### Sulfur-doped crystals with their computed distance to the site's neighbours and change in volume per atom

Listed are 14 sulfur-doped crystals together with their distance to the site's neighbours and change in volume per atom. The numbers come from calculations with PET-OMat-S, run in UPET 0.3.1.

<table>
<tr><th>crystal</th><th>crystal structure</th><th>defect</th><th>mean distance to neighbours (Å)</th><th>change in volume (%)</th></tr>
<tr><td>RbPb2PBr2</td><td>P-6m2</td><td>S-doped, cell of 24 atoms</td><td>3.07</td><td>0.4</td></tr>
<tr><td>ScIn5N6</td><td>R3</td><td>S-doped, cell of 24 atoms</td><td>2.55</td><td>4.5</td></tr>
<tr><td>RbCl</td><td>R-3m</td><td>S-doped, +1% biaxial strain in the (111) plane, cell of 32 atoms</td><td>3.46</td><td>0.4</td></tr>
<tr><td>InAs</td><td>wurtzite</td><td>S-doped, −2% biaxial strain in the (0001) plane, cell of 36 atoms</td><td>2.66</td><td>0.1</td></tr>
<tr><td>Si2GeSn</td><td>P3m1</td><td>S-doped, cell of 36 atoms</td><td>2.63</td><td>-1.4</td></tr>
<tr><td>Al3Ga3PN5</td><td>P3m1</td><td>S-doped, cell of 36 atoms</td><td>2.32</td><td>4.0</td></tr>
<tr><td>NiWP</td><td>P-62m</td><td>S-doped, cell of 27 atoms</td><td>2.22</td><td>0.1</td></tr>
<tr><td>Sn3Te2Se</td><td>P-3m1</td><td>S-doped, cell of 24 atoms</td><td>3.03</td><td>0.5</td></tr>
<tr><td>SrAl4O7</td><td>C2/c</td><td>S-doped, cell of 24 atoms</td><td>2.27</td><td>3.9</td></tr>
<tr><td>CuI</td><td>zinc blende</td><td>S-doped, cell of 32 atoms</td><td>2.21</td><td>-2.6</td></tr>
<tr><td>Be2SiGeP4</td><td>I-4</td><td>S-doped, cell of 32 atoms</td><td>2.29</td><td>0.0</td></tr>
<tr><td>TaBiO4</td><td>P-1</td><td>S-doped, cell of 24 atoms</td><td>2.46</td><td>3.7</td></tr>
<tr><td>AuO</td><td>P2_1/c</td><td>S-doped, cell of 32 atoms</td><td>2.29</td><td>2.4</td></tr>
<tr><td>Na3BrO</td><td>Pm-3m</td><td>S-doped, cell of 40 atoms</td><td>3.09</td><td>-1.1</td></tr>
</table>

There is no clear trend linking the change in volume per atom to the distance to the site's neighbours in this set. Of all entries, S-doped RbCl has the largest distance to the site's neighbours (3.46 Å) and S-doped CuI has the smallest distance to the site's neighbours (2.21 Å).